### Films that contain bromine: electron affinity, band gap and surface energy

The table below lists the electron affinity, band gap and surface energy of 15 films that contain bromine, all calculated with PBEsol in VASP 6.6.1.

```json
[
  {"crystal": "Li5BrCl4(010)", "crystal structure": "Immm", "film": "10.3 Å", "electron affinity (eV)": 1.266, "band gap (eV)": 4.939, "surface energy (J/m²)": 0.159},
  {"crystal": "RbKIBr(110)", "crystal structure": "P4/mmm", "film": "10.4 Å", "electron affinity (eV)": 1.695, "band gap (eV)": 4.063, "surface energy (J/m²)": 0.100},
  {"crystal": "Rb3I2Br(110)", "crystal structure": "P4/mmm", "film": "6.0 Å", "electron affinity (eV)": 1.715, "band gap (eV)": 3.425, "surface energy (J/m²)": 0.137},
  {"crystal": "Na2BrCl(110)", "crystal structure": "P4/mmm", "film": "14.4 Å", "electron affinity (eV)": 1.969, "band gap (eV)": 4.563, "surface energy (J/m²)": 0.142},
  {"crystal": "Tl2BrCl(11-20)", "crystal structure": "R-3m", "film": "4.5 Å", "electron affinity (eV)": 2.224, "band gap (eV)": 3.587, "surface energy (J/m²)": 0.112},
  {"crystal": "RbZnBr3(10-10)", "crystal structure": "P6_3/mmc", "film": "19.1 Å", "electron affinity (eV)": 2.532, "band gap (eV)": 3.108, "surface energy (J/m²)": 0.087},
  {"crystal": "LiCuBr2(100)", "crystal structure": "Pmn2_1", "film": "8.0 Å", "electron affinity (eV)": 3.086, "band gap (eV)": 2.093, "surface energy (J/m²)": 0.146},
  {"crystal": "Mg3Br4F2(100)", "crystal structure": "I4/mmm", "film": "7.7 Å", "electron affinity (eV)": 3.458, "band gap (eV)": 3.912, "surface energy (J/m²)": 0.125},
  {"crystal": "AgBr(11-20)", "crystal structure": "wurtzite", "film": "4.4 Å", "electron affinity (eV)": 3.757, "band gap (eV)": 2.114, "surface energy (J/m²)": 0.120},
  {"crystal": "Cu2BrCl(010)", "crystal structure": "Pmc2_1", "film": "19.9 Å", "electron affinity (eV)": 4.253, "band gap (eV)": 0.802, "surface energy (J/m²)": -0.086},
  {"crystal": "Cd2H2BrClO2(11-20)", "crystal structure": "P3m1", "film": "7.4 Å", "electron affinity (eV)": 4.258, "band gap (eV)": 2.804, "surface energy (J/m²)": 0.349},
  {"crystal": "CuAgBr2(11-20)", "crystal structure": "R3m", "film": "8.1 Å", "electron affinity (eV)": 4.498, "band gap (eV)": 0.988, "surface energy (J/m²)": 0.040},
  {"crystal": "Ag2BrCl(11-20)", "crystal structure": "R-3m", "film": "5.9 Å", "electron affinity (eV)": 4.854, "band gap (eV)": 0.601, "surface energy (J/m²)": 0.397},
  {"crystal": "GaAgBrN(11-20)", "crystal structure": "R3m", "film": "10.0 Å", "electron affinity (eV)": 5.543, "band gap (eV)": 0.690, "surface energy (J/m²)": 0.310},
  {"crystal": "LiAlBr4(100)", "crystal structure": "Cmmm", "film": "12.6 Å", "electron affinity (eV)": 5.626, "band gap (eV)": 0.551, "surface energy (J/m²)": 0.468}
]
```

As a rule of thumb for this table, the band gap is smaller in crystals whose electron affinity is larger. Not every pair fits. Mg3Br4F2(100) has an electron affinity of 3.458 eV and Rb3I2Br(110) one of 1.715 eV, so the electron affinity of Mg3Br4F2(100) is larger, but the band gap of Mg3Br4F2(100) is larger: 3.912 eV, compared with 3.425 eV for Rb3I2Br(110). Of the crystals in the table, LiAlBr4(100) has the largest electron affinity, at 5.626 eV, and Li5BrCl4(010) has the smallest electron affinity, at 1.266 eV.